The longitudinal speed of sound and Poisson's ratio of 12 crystals that contain boron were obtained from PET-OMat-S calculations run in UPET, and the results are tabulated here.

```
crystal,longitudinal speed of sound (km/s),Poisson's ratio
B4PN3 (P-43m),13.70,0.16
AlInB4N6 (P3m1),10.22,0.21
Al2Ga3BN6 (P3m1),8.71,0.23
Al3In2BN6 (P1),8.07,0.25
FeCo2NiB4 (Pm),7.87,0.30
MnFe2CoB2 (Cm),6.73,0.22
In5BN6 (P31m),5.77,0.30
Rh2B (Pnnm),5.58,0.37
TbCoAgB2 (I-4m2),5.27,0.29
AlBSbP (Pmm2),5.18,0.37
Hf4TiB5 (Immm),5.09,0.32
In2B2AsP3 (Pm),4.60,0.31
```

In most cases, a higher Poisson's ratio went with a lower longitudinal speed of sound. One counterexample was Rh2B, whose Poisson's ratio of 0.37 was higher than that of In2B2AsP3, at 0.31. Its longitudinal speed of sound, 5.58 km/s, was nevertheless higher than the 4.60 km/s found for In2B2AsP3.